Table of volume per atom and density for crystals of space group C2/m

In this round I calculated volume per atom and density for 13 crystals of space group C2/m using SevenNet 0.13.0 with SevenNet-0, and I list the values here. Unlike the other columns, the mean atomic mass needs no calculation beyond the formula.

| crystal | mean atomic mass (u) | volume per atom (Å³) | density (g/cm³) |
|---|---|---|---|
| Cs2Ni2PdSe4 | 90 | 28.5 | 5.213 |
| Hf2V2WMo | 123 | 17.4 | 11.750 |
| Y2Ti2O7 | 35 | 15.1 | 3.843 |
| V2CdO6 | 34 | 14.7 | 3.887 |
| In4SiO8 | 47 | 13.7 | 5.754 |
| Co2PdPt | 105 | 13.5 | 12.896 |
| ScInSi2O7 | 30 | 12.1 | 4.079 |
| Hf3GeO8 | 61 | 12.0 | 8.506 |
| TaNb2C3 | 67 | 11.4 | 9.820 |
| Zr2HfTi3N6 | 49 | 10.9 | 7.482 |
| Hf2NbGeO8 | 54 | 10.9 | 8.273 |
| Al4SiO8 | 20 | 9.8 | 3.439 |
| Li2CO3 | 12 | 9.5 | 2.162 |

I see a general tendency for a higher mean atomic mass to go with a higher density. The trend fails for Cs2Ni2PdSe4 and Hf2NbGeO8. Cs2Ni2PdSe4 leads in mean atomic mass, 90 u to 54 u, and yet its density of 5.213 g/cm³ is lower than the 8.273 g/cm³ of Hf2NbGeO8. Cs2Ni2PdSe4 is less dense than Hf2NbGeO8 even though its atoms are heavier. The reason is that they take up more room: the volume per atom is 28.5 Å³ against 10.9 Å³. Since density is the mean atomic mass divided by the volume per atom, this accounts for the difference. Averaged over the 8 crystals that contain oxygen, the density is 4.993 g/cm³. For the rest it is 9.432 g/cm³.